The outward shift of the neighbours and maximum shift of a host atom of tellurium vacancies compared

For this exercise we take 9 tellurium vacancies and tabulate their outward shift of the neighbours and maximum shift of a host atom, values that were calculated with PET-OMAD-S using UPET 0.3.1.

```
crystal,crystal structure,defect,mean outward shift of neighbours (Å),max. shift of a host atom (Å)
Li2Cu2TeSe,P4mm,"Te vacancy, cell of 23 atoms",-0.13,0.28
Pb4TeSeS2,C2/m,"Te vacancy, cell of 31 atoms",-0.04,0.30
ZnTe,wurtzite,"Te vacancy, cell of 35 atoms",-0.14,1.05
Bi5SbTe9,–,"Te vacancy (site 7 of 9), sheet, cell of 29 atoms",-0.10,0.22
SnPbTeS,R3m,"Te vacancy, cell of 27 atoms",-0.09,0.40
Cd3Hg3Te5S,Cm,"Te vacancy (site 3 of 5), cell of 35 atoms",-0.15,1.42
LaLuTe6,–,"Te vacancy (next to 2 Lu and 4 Te), sheet, cell of 31 atoms",0.05,0.16
CuTe,–,"Te vacancy, sheet, cell of 31 atoms",0.02,0.25
TiBeTeC,R3m,"Te vacancy, cell of 27 atoms",0.05,0.20
```

There is a general tendency for the outward shift of the neighbours to be smaller in crystals whose maximum shift of a host atom is larger, even if not every pair follows it. The Te vacancy in Pb4TeSeS2 and the Te vacancy in Bi5SbTe9 go against this tendency. The Te vacancy in Pb4TeSeS2 has the larger maximum shift of a host atom (0.30 Å against 0.22 Å), yet its outward shift of the neighbours is larger: -0.04 Å against -0.10 Å.